## Crystals that contain magnesium, computed volume per atom and density

The table below lists the volume per atom and density of 8 crystals that contain magnesium, calculated with PBE in VASP. The mean atomic mass listed in the table is not a calculated result. It follows directly from the chemical formula. It is known that volumes from PBE tend to be somewhat too large, which makes the densities somewhat too low.

| crystal | structure | volume per atom (Å³) | mean atomic mass (u) | density (g/cm³) |
|---|---|---|---|---|
| Mg2GaO3 | P-3m1 | 10.46 | 28 | 4.4 |
| MgTi2N2 | P-3m1 | 14.56 | 30 | 3.4 |
| MgCdO | P4mm | 16.20 | 51 | 5.2 |
| MgS | Ama2 | 17.79 | 28 | 2.6 |
| Mg4Zn3Be5S12 | P1 | 18.49 | 30 | 2.7 |
| Mg2Cl | I4/mmm | 22.21 | 28 | 2.1 |
| Mg5Te | P6/mmm | 26.67 | 42 | 2.6 |
| Mg3S2 | P4/mmm | 27.87 | 27 | 1.6 |

There is a general tendency for the density to be lower in crystals whose volume per atom is larger. The tendency does not hold for MgCdO and Mg2GaO3. Although the volume per atom of MgCdO is larger (16.20 Å³, compared with 10.46 Å³), its density of 5.2 g/cm³ is higher than the 4.4 g/cm³ of Mg2GaO3. MgCdO has more room per atom than Mg2GaO3, yet it is denser. The reason is the average atomic mass, 51 u for MgCdO and 28 u for Mg2GaO3, which outweighs the difference in volume. The volume per atom ranges from 10.46 Å³ for Mg2GaO3 to 27.87 Å³ for Mg3S2.